## Calculated change in volume per atom and distance to the site's neighbours for point defects in crystals that contain carbon

Here we have 6 point defects in crystals that contain carbon, and the table gives their change in volume per atom and distance to the site's neighbours as we calculate them with LDA in CP2K 2026.2.

```json
[
  {"crystal": "C", "crystal structure": "R-3m", "defect": "6.25% S", "change in volume (%)": 7.022, "mean distance to neighbours (Å)": 1.701},
  {"crystal": "SiC", "crystal structure": "P6_3mc", "defect": "25% As", "change in volume (%)": 18.273, "mean distance to neighbours (Å)": 2.321},
  {"crystal": "Si2GeC", "crystal structure": "R3m", "defect": "12.5% Sb", "change in volume (%)": 9.175, "mean distance to neighbours (Å)": 2.379},
  {"crystal": "YCI", "crystal structure": "C2/m", "defect": "12.5% Sc", "change in volume (%)": -1.322, "mean distance to neighbours (Å)": 2.444},
  {"crystal": "Si3Ge5Sn3C", "crystal structure": "P3m1", "defect": "6.67% Al", "change in volume (%)": 0.550, "mean distance to neighbours (Å)": 2.458},
  {"crystal": "Si3GeSnC3", "crystal structure": "P3m1", "defect": "In-doped, cell of 32 atoms", "change in volume (%)": 0.201, "mean distance to neighbours (Å)": 2.632}
]
```

If we scan the change in volume per atom column, SiC with 25% As comes out on top and YCI with 12.5% Sc ends up at the bottom. If we compare any two crystals, the one with the larger change in volume per atom most often has the smaller distance to the site's neighbours. Take SiC with 25% As and C with 6.25% S. The change in volume per atom of SiC with 25% As is larger, 18.273 % against 7.022 %, but its distance to the site's neighbours, 2.321 Å, is larger than that of C with 6.25% S, 1.701 Å.